Point defects in crystals that contain carbon: density of states near the Fermi level, distance to the site's neighbours and maximum atomic spin moment

Here we collect 19 point defects in crystals that contain carbon and list their density of states near the Fermi level, distance to the site's neighbours and maximum atomic spin moment. All values were calculated with PBEsol, using the unnamed plane-wave code.

```
crystal	crystal structure	defect	DOS within 0.4 eV of the Fermi level (states/eV per atom)	mean distance to neighbours (Å)	max. spin moment of an atom (μB)
Hf2CrCN2	P3m1	25% Pb	0.295	2.765	1.89
Si5Ge4C	R3m	V-doped, cell of 30 atoms	0.191	2.390	1.11
Hf3TaC4	P4/mmm	Mn-doped, cell of 32 atoms	0.228	2.251	2.42
Hf4TiC5	R-3m	Mn-doped, cell of 30 atoms	0.190	2.209	2.27
TiCrC2	R-3m	Hf-doped, cell of 28 atoms	0.511	2.189	0.43
NbC	rock salt	Cr-doped, cell of 32 atoms	0.404	2.165	1.40
AlInFe6C2	Fm-3m	8.33% Hf	0.981	2.111	1.64
TiC	rock salt	Mn-doped, cell of 32 atoms	0.190	2.107	1.96
Ti3CN2	Immm	Mn-doped, cell of 30 atoms	0.370	2.091	0.80
NbMnC	Pnc2	N-doped, cell of 24 atoms	0.698	2.076	1.75
Hf3GaC	Cmcm	16.7% Mn	0.585	2.055	2.29
TiVC2	P4/mmm	Mn-doped, cell of 32 atoms	0.427	2.053	1.66
TiNbCN	P-6m2	16.7% Mn	0.470	2.035	2.41
Mo2C	P-31m	Mn-doped, cell of 27 atoms	0.655	2.003	1.99
Ti3VAl2C2	P3m1	Mn-doped, cell of 32 atoms	0.477	1.996	0.98
WSiC2	P3m1	11.1% Fe	0.345	1.964	1.73
Fe3C	Pnma	Co-doped, cell of 32 atoms	0.958	1.946	1.76
Al2Fe6C	P4/mmm	Co-doped, cell of 36 atoms	0.815	1.875	2.21
Mn6AlCuC2	P4/mmm	Fe-doped, cell of 40 atoms	0.893	1.866	2.25
```

The distance to the site's neighbours and the maximum atomic spin moment of these crystals do not follow each other in any clear way. Hf-doped TiCrC2 and Cr-doped NbC have nearly the same distance to the site's neighbours, 2.189 Å and 2.165 Å, but clearly different maximum atomic spin moments: 0.43 μB and 1.40 μB. The mean maximum atomic spin moment is 2.22 μB for the 4 crystals that contain hafnium and 1.61 μB for all the others. The maximum atomic spin moment runs from 0.43 μB for Hf-doped TiCrC2 up to 2.42 μB for Mn-doped Hf3TaC4.